## Fermi velocity, formation energy and volume per atom for a set of crystals that contain palladium

Listed are 13 crystals that contain palladium and their Fermi velocity, formation energy and volume per atom. The calculations used PBEsol and were carried out in VASP 6.6.1.

```
crystal	mean Fermi velocity (×10⁵ m/s)	formation energy (eV/atom)	volume per atom (Å³)
Mn3Pd (P-6m2)	2.4	0.091	11.5
CoNi2Pd (R3m)	2.8	0.083	11.6
FeCo2Pd (Pmm2)	2.6	0.082	11.8
PdPt (CsCl type)	5.2	0.081	14.9
FeCoPd2 (P2/m)	3.2	0.059	13.0
Ni2PdPt (R-3m)	3.0	0.011	12.9
AgPd2Ge (Heusler)	7.0	-0.255	15.1
InAu2Pd (Pmmm)	6.4	-0.297	17.0
PdSn (R-3m)	6.8	-0.369	18.6
AlPd2Ge (C222)	5.9	-0.445	15.1
PdPtSn2 (P-3m1)	9.0	-0.583	19.9
LiMgPdSn (F-43m)	9.8	-0.617	16.6
HfPd3 (Cu3Au type)	3.1	-0.900	15.4
```

Mn3Pd has the highest formation energy in the table, 0.091 eV/atom. The lowest formation energy belongs to HfPd3, at -0.900 eV/atom. As a rule here, the formation energy is lower in crystals whose volume per atom is larger. Compare PdSn with HfPd3. With 18.6 Å³ against 15.4 Å³, PdSn has the larger volume per atom. Its formation energy, however, is higher, at -0.369 eV/atom against -0.900 eV/atom.